**Density, Debye temperature and estimated Vickers hardness calculated for crystals that contain antimony**

For 13 crystals that contain antimony we have calculated the density, Debye temperature and estimated Vickers hardness with PET-OMat-S+D3(BJ), using UPET 0.3.1, and the results are collected in the following table.

```
crystal        structure  density (g/cm³)  elastic Debye temperature (K)  estimated Vickers hardness (GPa)
Ga5Sb2AsP2            P1              5.1                          316.9                              5.84
Al5Ga3Sb2As6          Cm              4.4                          328.9                              5.54
Ga4Sb2AsP          P-4m2              5.2                          293.4                              5.30
Al7Sb3As4            R3m              4.0                          323.6                              4.95
Al4GaInSb2As4         Cm              4.5                          301.6                              4.91
Al3Ga3Sb3As2P       P31c              4.6                          298.2                              4.82
AlGaInSbAs2           Pm              5.0                          268.5                              4.43
Al2GaInSb2As2         Pm              4.8                          261.6                              4.08
AlIn3Sb2P2          Amm2              4.9                          247.9                              3.86
Ga2In3Sb2As3         R3m              5.5                          227.2                              3.65
Ga2InSb3            P3m1              5.6                          215.8                              3.49
GaInSb2           Pmc2_1              5.6                          208.2                              3.33
GaIn2Sb3           I-4m2              5.6                          198.8                              3.10
```

As a broad tendency, the crystals with the higher density are those with the lower Debye temperature, but the tendency admits exceptions. Ga5Sb2AsP2 is an exception: its density is higher than that of Al2GaInSb2As2 (5.1 g/cm³ against 4.8 g/cm³), yet its Debye temperature is higher, 316.9 K against 261.6 K.

The comparison of Ga4Sb2AsP with AlIn3Sb2P2 likewise runs against the trend. The density of Ga4Sb2AsP is higher (5.2 g/cm³ versus 4.9 g/cm³), but its Debye temperature of 293.4 K is higher than the 247.9 K of AlIn3Sb2P2. The 7 crystals that contain aluminium have a mean density of 4.6 g/cm³, the others one of 5.4 g/cm³.